The table below lists the density and volume per atom of 16 crystals that contain calcium, calculated with PBE in VASP. Unlike the other columns, the mean atomic mass was not calculated. It is fixed by the formula of each crystal.

| crystal | structure | mean atomic mass (u) | density (g/cm³) | volume per atom (Å³) |
|---|---|---|---|---|
| CaTl2 | P4/nmm | 150 | 7.97 | 31.2 |
| CaPtS3 | R-3c | 66 | 5.65 | 19.5 |
| Ca3W | Cu3Au type | 76 | 4.45 | 28.4 |
| CaSe | NiAs type | 60 | 3.67 | 26.9 |
| CaBeSe | P6_3/mmc | 43 | 3.64 | 19.5 |
| CaSb | P6/mmm | 81 | 3.08 | 43.6 |
| Ca2Ti2N | P-3m1 | 38 | 3.03 | 20.8 |
| Ca3Ru2Te | P6/mmm | 75 | 3.03 | 41.1 |
| Ca2Al2O3 | I2_13 | 26 | 2.97 | 14.5 |
| Ca2Si3N3 | R32 | 26 | 2.85 | 15.0 |
| CaSc2 | P6/mmm | 43 | 2.47 | 29.1 |
| CaSi2 | CdI2 type | 32 | 2.46 | 21.6 |
| Ca2P | antifluorite | 37 | 2.31 | 26.7 |
| Ca3H4 | Im-3m | 18 | 1.87 | 15.8 |
| CaH3 | Cu3Au type | 11 | 1.80 | 9.9 |
| Ca2H5 | P2/m | 12 | 1.02 | 19.8 |

CaSb has the largest volume per atom in the table, at 43.6 Å³, whereas the smallest volume per atom belongs to CaH3, at 9.9 Å³. If the crystals are compared in pairs, the one with the higher mean atomic mass usually also has the larger volume per atom. The trend does not hold everywhere. Compare CaPtS3 and Ca2P, with a mean atomic mass of 66 u and 37 u respectively. Although CaPtS3 has the higher mean atomic mass, its volume per atom of 19.5 Å³ is smaller than the 26.7 Å³ found for Ca2P. The same is true of CaBeSe and CaSi2. With a mean atomic mass of 43 u, CaBeSe sits above CaSi2 at 32 u, yet the volume per atom of CaBeSe (19.5 Å³) is smaller than that of CaSi2 (21.6 Å³). For the 3 crystals that contain hydrogen, the mean volume per atom comes to 15.2 Å³. For all other crystals it is 26.0 Å³.